# Calculated values of effective hole mass, effective electron mass and band gap for crystals that contain aluminium

Calculations with rSCAN in VASP 6.6.1 were made for 6 crystals that contain aluminium, and the effective hole mass, effective electron mass and band gap obtained from them are listed below. All structures used here had first been relaxed with LDA. The mean atomic mass listed in the table followed from the formula alone, not from the calculations.

```
crystal	structure	hole mass (mₑ)	electron mass (mₑ)	mean atomic mass (u)	band gap (eV)
La2ScAlO6	P4/mmm	0.8	0.580	44.6	3.413
Sc2Al3GaN6	P3m1	0.7	0.518	27.1	1.445
Y2Al3GaN6	P3m1	0.6	0.448	34.4	1.001
Li5AlTeN2	P4/mmm	0.6	0.271	24.1	0.815
Al3In2As5	R3m	0.2	0.091	68.5	1.208
Al3Ga2As5	R3m	0.2	0.334	59.5	1.635
```

The largest effective electron mass in the table was that of La2ScAlO6, 0.580 mₑ, and the smallest was that of Al3In2As5, 0.091 mₑ. Crystals with a larger effective hole mass tended to have a larger effective electron mass as well. One exception was Li5AlTeN2: its effective hole mass was larger than that of Al3Ga2As5 (0.6 mₑ against 0.2 mₑ), yet its effective electron mass, 0.271 mₑ, was smaller than the 0.334 mₑ of Al3Ga2As5.